Computed band gap, surface energy and work function for a set of films that contain arsenic

Calculated values (LDA, VASP) of the band gap, surface energy and work function are tabulated for 7 films that contain arsenic.

<table>
<tr><th>crystal</th><th>crystal structure</th><th>film</th><th>band gap (eV)</th><th>surface energy (J/m²)</th><th>work function (eV)</th></tr>
<tr><td>SrPtAs(11-20)</td><td>P6_3/mmc</td><td>4.2 Å</td><td>0.000</td><td>1.0</td><td>3.762</td></tr>
<tr><td>InPt2As(100)</td><td>Pmn2_1</td><td>7.4 Å</td><td>0.000</td><td>1.3</td><td>4.855</td></tr>
<tr><td>NbAs(110)</td><td>I4_1md</td><td>6.1 Å</td><td>0.000</td><td>2.3</td><td>4.105</td></tr>
<tr><td>TaNbAsP(100)</td><td>Imm2</td><td>6.7 Å</td><td>0.000</td><td>2.8</td><td>4.878</td></tr>
<tr><td>ZnGeAs2(110)</td><td>I-42d</td><td>5.9 Å</td><td>0.000</td><td>0.8</td><td>5.201</td></tr>
<tr><td>NbMoAs2(100)</td><td>Imm2</td><td>10.0 Å</td><td>0.000</td><td>2.3</td><td>4.621</td></tr>
<tr><td>CuAsN2(110)</td><td>I-42d</td><td>6.4 Å</td><td>0.000</td><td>1.1</td><td>5.396</td></tr>
</table>

The surface energy ranges from 0.8 J/m² for ZnGeAs2(110) to 2.8 J/m² for TaNbAsP(100). No tendency linking the surface energy to the work function can be made out from these values. The 3 crystals that contain niobium have a mean surface energy of 2.5 J/m², the others one of 1.1 J/m².